A computational survey of maximum gap near the Fermi level and distance to the site's neighbours in point defects in crystals that contain indium

Here I report calculated maximum gap near the Fermi level and distance to the site's neighbours for 7 point defects in crystals that contain indium. All values come from PBEsol calculations carried out in the unnamed plane-wave code.

| crystal | crystal structure | defect | max. gap near the Fermi level (eV) | mean distance to neighbours (Å) |
|---|---|---|---|---|
| AlGaIn2N4 | Cm | 25% Si | 0.8 | 1.7884 |
| In2SiGeO7 | Cm | Sb-doped, cell of 44 atoms | 2.1 | 1.9259 |
| In2S3 | R-3c | Ti-doped, cell of 40 atoms | 0.7 | 2.4781 |
| Al2GaInN4 | P-42m | Si-doped, cell of 32 atoms | 0.8 | 2.3218 |
| In2Ge2O7 | Fd-3m | B-doped, cell of 44 atoms | 0.9 | 2.1169 |
| ScInN2 | R-3m | 25% Ti, +1.6% biaxial strain in the (0001) plane | 0.8 | 2.2225 |
| GaIn2P3 | Imm2 | Ge-doped, cell of 30 atoms | 0.6 | 2.4175 |

Crystals with a larger distance to the site's neighbours tend to have a smaller maximum gap near the Fermi level. An exception is found for B-doped In2Ge2O7 and AlGaIn2N4 with 25% Si: the distance to the site's neighbours of B-doped In2Ge2O7 is larger (2.1169 Å against 1.7884 Å), yet its maximum gap near the Fermi level is larger (0.9 eV against 0.8 eV). In terms of maximum gap near the Fermi level, Sb-doped In2SiGeO7 (2.1 eV) and Ge-doped GaIn2P3 (0.6 eV) mark the two ends of the set.